Point defects in crystals that contain silicon: outward shift of the neighbours and maximum shift of a host atom

This page collects calculated outward shift of the neighbours and maximum shift of a host atom for 7 point defects in crystals that contain silicon. The calculations used Tersoff in LAMMPS 22 Jul 2025.

```
crystal,crystal structure,defect,mean outward shift of neighbours (Å),max. shift of a host atom (Å)
Si3Ge7,R3m,"Ge vacancy (site 1 of 7), cell of 29 atoms",-0.6,2.518
Si3C,P3m1,"Si vacancy (next to 1 C), cell of 35 atoms",0.4,0.474
SiO2,Cm,"O vacancy (site 13 of 14), cell of 35 atoms",-0.3,0.328
Si5Ge,I-4m2,"Si vacancy (site 2 of 3), cell of 29 atoms",0.2,0.244
SiGe,P-3m1,"Si vacancy (next to 3 Ge and 1 Si), −1.2% biaxial strain in the (0001) plane, cell of 31 atoms",0.1,0.228
SiGe6,C2/m,"Ge vacancy (site 5 of 6), cell of 41 atoms",0.1,0.139
Si9Ge,I-4,"Si-on-Ge antisite, cell of 40 atoms",0.0,0.035
```

We see no clear pattern between maximum shift of a host atom and outward shift of the neighbours in this set. The largest outward shift of the neighbours in the table belongs to the Si vacancy in Si3C, at 0.4 Å. The smallest belongs to the Ge vacancy in Si3Ge7, at −0.6 Å.